**Crystals that contain gallium: minimum optical phonon frequency and maximum zone-centre phonon frequency without LO shift**

The table below lists the minimum optical phonon frequency and maximum zone-centre phonon frequency without LO shift of 14 crystals that contain gallium, as calculated with PBE in the unnamed code.

| crystal | min. optical phonon at Γ (cm⁻¹) | max. phonon at Γ, no LO shift (cm⁻¹) |
|---|---|---|
| Cs2GaCuI6 (Fm-3m) | -52.6 | 111.40 |
| Ta2GaMo (Heusler) | 92.2 | 201.76 |
| Ga3InSb4 (R3m) | 30.1 | 202.67 |
| MgGa2Sb2 (R-3m) | 53.1 | 232.30 |
| Zn4GaNi5 (P4/m) | 71.6 | 239.99 |
| GaCuAsCl (I2_12_12_1) | -38.3 | 290.74 |
| Ga3As2P (Cm) | 65.4 | 339.32 |
| AlGaIn2S6 (R3) | 68.4 | 347.36 |
| AlGa2As2N (P3m1) | 54.7 | 534.51 |
| GaInO3 (R3c) | 126.1 | 606.61 |
| YAlGaN3 (P3m1) | 62.2 | 642.34 |
| GaAgO2 (P6_3/mmc) | 37.2 | 651.84 |
| Lu2AlGaO6 (R3) | 120.1 | 659.54 |
| TaGaB4 (Pmmm) | 28.9 | 817.48 |

GaInO3 is found to have the highest minimum optical phonon frequency in the table (126.1 cm⁻¹), while Cs2GaCuI6 has the lowest (-52.6 cm⁻¹). In this set of crystals, the maximum zone-centre phonon frequency without LO shift shows no clear dependence on the minimum optical phonon frequency. Taken together, the 3 crystals that contain oxygen give a mean minimum optical phonon frequency of 94.5 cm⁻¹, the remaining ones a mean of 39.6 cm⁻¹. The phonon frequencies are tabulated with imaginary values written as negative numbers. Any such value indicates that the structure is not stable in its present form.